For 14 films that contain carbon, the ionisation energy, surface energy, electron affinity and mean nearest-neighbour distance were calculated with PBE using GPAW. The results are given below.

<table>
<tr><th>crystal</th><th>crystal structure</th><th>film</th><th>ionisation energy (eV)</th><th>surface energy (J/m²)</th><th>electron affinity (eV)</th><th>mean nearest-neighbour distance (Å)</th></tr>
<tr><td>HfC(110)</td><td>zinc blende</td><td>10.7 Å</td><td>3.2</td><td>1.96</td><td>3.0</td><td>2.1396</td></tr>
<tr><td>TiC(110)</td><td>zinc blende</td><td>11.7 Å</td><td>3.5</td><td>1.88</td><td>3.4</td><td>2.0105</td></tr>
<tr><td>SiSnC2(11-20)</td><td>R3m</td><td>8.4 Å</td><td>4.8</td><td>1.85</td><td>4.7</td><td>1.9266</td></tr>
<tr><td>TaSiC2(11-20)</td><td>R3m</td><td>6.4 Å</td><td>4.2</td><td>1.80</td><td>4.1</td><td>1.8974</td></tr>
<tr><td>HfSiC2(11-20)</td><td>R3m</td><td>5.0 Å</td><td>3.7</td><td>1.74</td><td>3.6</td><td>1.9365</td></tr>
<tr><td>NbGaC2(10-10)</td><td>P6_3mc</td><td>14.9 Å</td><td>3.5</td><td>1.64</td><td>3.4</td><td>1.9992</td></tr>
<tr><td>Al2CS(11-20)</td><td>R-3m</td><td>9.6 Å</td><td>4.7</td><td>1.44</td><td>4.6</td><td>2.1253</td></tr>
<tr><td>ZrSiC2(11-20)</td><td>R3m</td><td>6.6 Å</td><td>3.6</td><td>1.34</td><td>2.9</td><td>1.9340</td></tr>
<tr><td>Si3GeC2(110)</td><td>C222_1</td><td>4.6 Å</td><td>4.2</td><td>1.12</td><td>4.2</td><td>1.9211</td></tr>
<tr><td>SnGeSiC(11-20)</td><td>R3m</td><td>7.5 Å</td><td>4.5</td><td>1.03</td><td>4.3</td><td>2.0654</td></tr>
<tr><td>Si2GeSnC2(11-20)</td><td>P3m1</td><td>7.1 Å</td><td>4.3</td><td>0.85</td><td>4.2</td><td>1.9862</td></tr>
<tr><td>GePb3C2(11-20)</td><td>P3m1</td><td>8.0 Å</td><td>4.2</td><td>0.49</td><td>4.1</td><td>2.3195</td></tr>
<tr><td>Si2GeC(11-20)</td><td>R3m</td><td>3.4 Å</td><td>4.8</td><td>0.43</td><td>4.2</td><td>1.9443</td></tr>
<tr><td>Cs2PdC2(11-20)</td><td>P-3m1</td><td>5.8 Å</td><td>1.5</td><td>0.14</td><td>0.7</td><td>2.1618</td></tr>
</table>

The largest electron affinity in the table belongs to SiSnC2(11-20), at 4.7 eV. The smallest electron affinity belongs to Cs2PdC2(11-20), at 0.7 eV. The electron affinity and the ionisation energy generally rise together across the table. The tendency does not hold for SnGeSiC(11-20) and Si2GeC(11-20). Although SnGeSiC(11-20) has the larger electron affinity, 4.3 eV compared with 4.2 eV, its ionisation energy of 4.5 eV is lower than the 4.8 eV of Si2GeC(11-20). For the 3 crystals that contain tin, the mean electron affinity is 4.4 eV. For the remaining crystals it is 3.5 eV.